Calculations with HSE06 in the unnamed plane-wave code supply the maximum gap near the Fermi level, distance to the site's neighbours and change in volume per atom of 12 indium-doped crystals, which the following table sets side by side.

```
crystal    crystal structure                      defect  max. gap near the Fermi level (eV)  mean distance to neighbours (Å)  change in volume (%)
BN                  wurtzite  In-doped, cell of 72 atoms                               6.317                             1.91                  3.80
YAl3B4O12                R32  In-doped, cell of 40 atoms                               6.287                             1.95                  5.20
AlBiO3                   R3c  In-doped, cell of 40 atoms                               4.137                             2.11                  4.64
LiNbO3                   R3c  In-doped, cell of 40 atoms                               2.981                             2.12                  1.87
BiFeO3                   R3c  In-doped, cell of 40 atoms                               3.498                             2.15                  2.31
Sc6TeO12                 R-3  In-doped, cell of 38 atoms                               5.343                             2.18                  0.75
ZrO2                  P2_1/c  In-doped, cell of 48 atoms                               3.393                             2.23                  0.55
CaSc2O4                 Cmcm  In-doped, cell of 42 atoms                               4.290                             2.28                 −0.91
Mg2PN3                Cmc2_1  In-doped, cell of 48 atoms                               2.782                             2.31                  1.86
CdP2                  Pna2_1  In-doped, cell of 24 atoms                               1.911                             2.62                  0.79
CdGeAs2                I-42d  In-doped, cell of 40 atoms                               0.273                             2.67                  1.03
GaAgTe2                I-42d  In-doped, cell of 32 atoms                               1.158                             2.79                  1.31
```

Sort the crystals by distance to the site's neighbours, and their maximum gaps near the Fermi level mostly run the other way. The trend does not hold for In-doped CaSc2O4 and In-doped LiNbO3. The distance to the site's neighbours of In-doped CaSc2O4 (2.28 Å) exceeds that of In-doped LiNbO3 (2.12 Å), while the maximum gap near the Fermi level of In-doped CaSc2O4 (4.290 eV) is larger than the 2.981 eV of In-doped LiNbO3. Between In-doped BN, at 1.91 Å, and In-doped GaAgTe2, at 2.79 Å, lie the distances to the site's neighbours of all the other crystals. The mean distance to the site's neighbours reaches 2.15 Å in the 7 crystals that contain oxygen and 2.46 Å in the remaining crystals.